Calculated effective electron mass and minimum direct gap of crystals that contain selenium

For 9 crystals that contain selenium, the effective electron mass and minimum direct gap were calculated with PBEsol+D3 using GPAW. The results are collected in the following table. Structural relaxation was carried out separately, with r2SCAN+D3(BJ), before the present calculations. The mean atomic mass is not a product of the calculations. It is fixed by the chemical formula.

```
crystal           electron mass (mₑ)  minimum direct gap (eV)  mean atomic mass (u)
InSe (P-6m2)                    0.07                     0.30                    97
BiSbTeSe2 (R3m)                 0.13                     0.51                   123
GeSn2Se6 (P-31m)                0.30                     0.70                    87
Sn3Se5S (Cm)                    0.32                     0.74                    87
HgPbSe2 (R3m)                   0.37                     0.78                   141
GaSe (P-6m2)                    0.11                     0.89                    74
Al2TeSe (P-6m2)                 0.52                     1.08                    65
BiSeBr (Pnma)                   0.30                     1.55                   123
AlSe (P-6m2)                    0.64                     1.95                    53
```

The largest effective electron mass in the table belongs to AlSe, at 0.64 mₑ. The smallest belongs to InSe, at 0.07 mₑ. On the whole, the effective electron mass is larger where the minimum direct gap is larger, though the tendency is not strict.

GaSe and GeSn2Se6 run against this tendency. GaSe has the larger minimum direct gap of the two (0.89 eV against 0.70 eV), yet its effective electron mass is smaller (0.11 mₑ against 0.30 mₑ). Likewise, BiSeBr does not follow the tendency when set beside HgPbSe2. Its minimum direct gap is larger (1.55 eV against 0.78 eV for HgPbSe2), and yet its effective electron mass (0.30 mₑ) is smaller than that of HgPbSe2 (0.37 mₑ).